Table of volume per atom and density for crystals with the fluorite structure

The volume per atom and density shown here for 9 crystals with the fluorite structure come from vdW-DF-cx calculations run in SIESTA. The mean atomic mass column comes straight from the chemical formula, not from the calculations.

```
crystal  mean atomic mass (u)  volume per atom (Å³)  density (g/cm³)
SnCl2                    63.2                  26.8            3.921
ZrS2                     51.8                  20.1            4.281
SrF2                     41.9                  16.0            4.333
NiSi2                    38.3                  13.4            4.740
VH2                      17.7                   6.1            4.820
ZrSe2                    83.1                  23.7            5.829
ZrO2                     41.1                  11.0            6.219
CdF2                     50.1                  13.0            6.420
PtSi2                    83.8                  16.4            8.505
```

The volume per atom ranges from 6.1 Å³ for VH2 up to 26.8 Å³ for SnCl2. The mean atomic mass and the volume per atom mostly move together, so a higher mean atomic mass usually means a larger volume per atom.

PtSi2 and SnCl2 go against the trend. With 83.8 u against 63.2 u, PtSi2 has the higher mean atomic mass, yet its volume per atom of 16.4 Å³ is smaller than the 26.8 Å³ of SnCl2. The series ZrO2 11.0 Å³, ZrS2 20.1 Å³, ZrSe2 23.7 Å³ swaps one element for the next one down its group, and each time the volume per atom goes up.